Using SIESTA with BLYP, the Fermi velocity and density of states near the Fermi level were calculated for 10 crystals that contain tantalum, and the results are gathered in the table. The geometries were taken from an earlier relaxation carried out with PBEsol. Note on the columns: the mean atomic mass is derived from the formula, not from the calculations.

| crystal | structure | mean atomic mass (u) | mean Fermi velocity (×10⁵ m/s) | DOS within 0.2 eV of the Fermi level (states/eV per atom) |
|---|---|---|---|---|
| TaNbW2 | C2/m | 160.38 | 7.112 | 0.62 |
| TaNbMo2 | C2/m | 116.44 | 6.999 | 0.65 |
| TiTaCN | R3m | 63.71 | 6.734 | 0.33 |
| TaNbN | P3m1 | 95.95 | 6.372 | 0.38 |
| TaNbC2 | P-6m2 | 74.47 | 6.296 | 0.42 |
| TaRhIr2 | P4/mmm | 167.07 | 6.285 | 0.40 |
| TaNb2Re | P2/m | 138.24 | 6.034 | 0.65 |
| TaRhRu2 | P4/mmm | 121.50 | 4.820 | 0.95 |
| TaCo2Rh | P4/mmm | 100.43 | 3.225 | 0.83 |
| TaCu2Rh | P4/mmm | 102.74 | 2.891 | 1.06 |

In this set the density of states near the Fermi level and the Fermi velocity pull in opposite directions: where the density of states near the Fermi level is higher, the Fermi velocity is mostly lower. Not every crystal follows this pattern. Compare TaNbMo2 and TaRhIr2, whose density of states near the Fermi level values are 0.65 states/eV per atom and 0.40 states/eV per atom, respectively. Although the density of states near the Fermi level of TaNbMo2 is higher, its Fermi velocity (6.999 ×10⁵ m/s) is higher than that of TaRhIr2 (6.285 ×10⁵ m/s). We see a further exception when comparing TaNbW2 with TaNbN. The density of states near the Fermi level is higher for TaNbW2 than for TaNbN (0.62 states/eV per atom and 0.38 states/eV per atom), whereas the Fermi velocity of TaNbW2, 7.112 ×10⁵ m/s, is higher than the 6.372 ×10⁵ m/s of TaNbN. The 4 crystals that contain rhodium have a mean Fermi velocity of 4.305 ×10⁵ m/s, compared with 6.591 ×10⁵ m/s for the rest. The Fermi velocity spans from 2.891 ×10⁵ m/s for TaCu2Rh up to 7.112 ×10⁵ m/s for TaNbW2.